**Crystals of space group R-3m that contain aluminium: calculated mean nearest-neighbour distance and elastic constant C33**

We calculated the mean nearest-neighbour distance and elastic constant C33 of 7 crystals of space group R-3m that contain aluminium with PET-MAD-S 1.6, using UPET, and the results are collected in the following table.

| crystal | mean nearest-neighbour distance (Å) | C33 (GPa) |
|---|---|---|
| AlAgTe2 | 2.886 | 85 |
| AlAuTe2 | 2.882 | 96 |
| AlCuTe2 | 2.823 | 102 |
| MgAl7 | 2.820 | 134 |
| AlGaAu | 2.600 | 148 |
| TaAlC2 | 2.177 | 535 |
| AlRuN2 | 2.048 | 510 |

The mean nearest-neighbour distance tends to be smaller where the elastic constant C33 is higher, although the trend is not strict. An exception is TaAlC2: its elastic constant C33 (535 GPa) is higher than that of AlRuN2 (510 GPa), yet its mean nearest-neighbour distance (2.177 Å) is larger than that of AlRuN2 (2.048 Å). Separating the 3 crystals that contain tellurium from the others gives mean values of the elastic constant C33 of 94 GPa and 332 GPa, respectively.